### The volumes per atom of crystals that contain tellurium from calculation

I ran SevenNet-0 calculations in SevenNet for 12 crystals that contain tellurium, and the table gives their volumes per atom. Mean atomic masses are taken from the formulas and are not calculated results.

```
crystal            volume per atom (Å³)  mean atomic mass (u)
MgAg2SiTe4 (I-4)                   32.1                 97.32
SrMnTeO6 (P312)                    14.0                 40.68
Li2Cu2TeO6 (C2/m)                  11.4                 33.14
AlCuTe2 (I-42d)                    28.0                 86.43
Pb4TeSeS2 (Pmmm)                   30.0                137.44
Hg2TeS (Cm)                        31.9                140.21
Hg2Pb2Te3Se (Cm)                   35.8                159.67
SnPbTeO2 (I4mm)                    20.1                 97.10
AuBiTe2 (P3m1)                     37.6                165.29
Zr6FeTe2 (P-62m)                   21.4                 95.38
NaTeH6O6F (R3)                      9.7                 18.11
Ge2TeSe (Cm)                       26.8                 87.96
```

Crystals with a higher mean atomic mass mostly have a larger volume per atom as well. An exception to this is SnPbTeO2. Its mean atomic mass (97.10 u) is higher than that of AlCuTe2 (86.43 u), yet its volume per atom (20.1 Å³) is smaller than the 28.0 Å³ of AlCuTe2. In this set, AuBiTe2 has the largest volume per atom and NaTeH6O6F the smallest volume per atom, with values of 37.6 Å³ and 9.7 Å³.